The table below lists the density of states near the Fermi level, change in volume per atom and distance to the site's neighbours of 10 point defects in crystals that contain molybdenum, all calculated with HISS in the unnamed code.

| crystal | crystal structure | defect | DOS within 0.4 eV of the Fermi level (states/eV per atom) | change in volume (%) | mean distance to neighbours (Å) |
|---|---|---|---|---|---|
| MoSi2 | I4/mmm | Ta-doped, cell of 27 atoms | 0.1 | 0.99 | 2.612 |
| MoP2 | Cmc2_1 | 12.5% Ag | 0.1 | 2.56 | 2.597 |
| Al5Mo | P6_322 | Mn-doped, cell of 36 atoms | 0.2 | -1.10 | 2.725 |
| TaMoN | P4/nmm | Nb-doped, cell of 24 atoms | 0.2 | 0.02 | 2.216 |
| MoP | WC type | Sr-doped, cell of 36 atoms | 0.3 | 3.56 | 2.628 |
| Mo3Ge | Pm-3n | 16.7% W | 0.4 | 0.43 | 2.845 |
| Mo | bcc | Zr-doped, cell of 32 atoms | 0.4 | 1.04 | 2.781 |
| Mo2C | P-31m | Si-doped, cell of 27 atoms | 0.4 | 3.44 | 2.412 |
| Mo3Sn | Pm-3n | Bi-doped, cell of 32 atoms | 0.4 | 0.54 | 2.854 |
| Ir3Mo | P6_3/mmc | Ag-doped, cell of 24 atoms | 0.4 | 0.86 | 2.747 |

Within this table, knowing the change in volume per atom doesn't help much in guessing the distance to the site's neighbours.